Comparing work function and density of states near the Fermi level across films with (010) faces that contain silicon

In this section we compare 13 films with (010) faces that contain silicon. With WC in GPAW, we calculate their work function and density of states near the Fermi level, which the table lists. We first relax all structures with PBE and then carry out the calculations on them.

```
crystal,crystal structure,film,work function (eV),DOS within 0.2 eV of the Fermi level (states/eV per atom)
CoCuSiGe(010),Pmn2_1,16.9 Å,4.748,0.49
Zr2AlSi(010),–,"8 Å, Al at the surface",4.009,0.84
PtSi(010),Pnma,7.3 Å,4.928,0.40
Ni2SiGe(010),Pmn2_1,10.7 Å,4.725,0.45
W2MoSi4Ge2(010),Imm2,19.6 Å,4.901,0.40
ZrSi(010),Cmcm,14.9 Å,3.282,0.69
TiNbSiGe(010),Cm,9.1 Å,4.251,0.54
ZrHfSi2(010),P2_1/m,7.6 Å,3.644,0.47
Zr2SiC(010),–,"8 Å, C at the surface",2.957,0.38
WSiGe(010),Cmcm,16.1 Å,4.379,0.48
W2MoSi5Ge(010),Cm,9.2 Å,4.418,0.56
HfVSi4(010),Amm2,3.6 Å,4.556,1.27
TiSi(010),Cmmm,4.2 Å,3.642,0.53
```

The density of states near the Fermi level does not follow the work function in any clear way here.